### Overview of the calculated ionisation energy and minimum direct gap of films with (11-20) faces

The ionisation energy and minimum direct gap reported here for 10 films with (11-20) faces are calculated values. They were obtained with VASP, using r2SCAN+rVV10. The structures used here were obtained from a previous relaxation with PBE.

| crystal | crystal structure | film | ionisation energy (eV) | minimum direct gap (eV) |
|---|---|---|---|---|
| MgZrN2(11-20) | R-3m | 9.7 Å | 4.088 | 1.808 |
| Ge3Sn(11-20) | R3m | 8.5 Å, H-capped | 4.663 | 1.001 |
| TiSi3C4(11-20) | P3m1 | 7.8 Å | 4.878 | 0.993 |
| SnPbSeS(11-20) | R3m | 4.3 Å | 4.927 | 1.735 |
| Al3GaSb3As(11-20) | R3m | 8.6 Å | 5.134 | 1.431 |
| ZnSnAs2(11-20) | P3m1 | 8.4 Å | 5.194 | 0.709 |
| GaAlN2(11-20) | P3m1 | 7.9 Å | 5.942 | 2.414 |
| AlGa2N3(11-20) | P3m1 | 6.4 Å | 6.011 | 2.192 |
| MgZnTe2(11-20) | P3m1 | 4.5 Å | 6.072 | 3.212 |
| CsBiF6(11-20) | R-3 | 12.4 Å | 10.026 | 3.329 |

In general, a larger minimum direct gap is accompanied by a higher ionisation energy. An exception to this trend is MgZrN2(11-20): its minimum direct gap is larger than that of ZnSnAs2(11-20) (1.808 eV vs 0.709 eV), yet its ionisation energy is lower (4.088 eV vs 5.194 eV).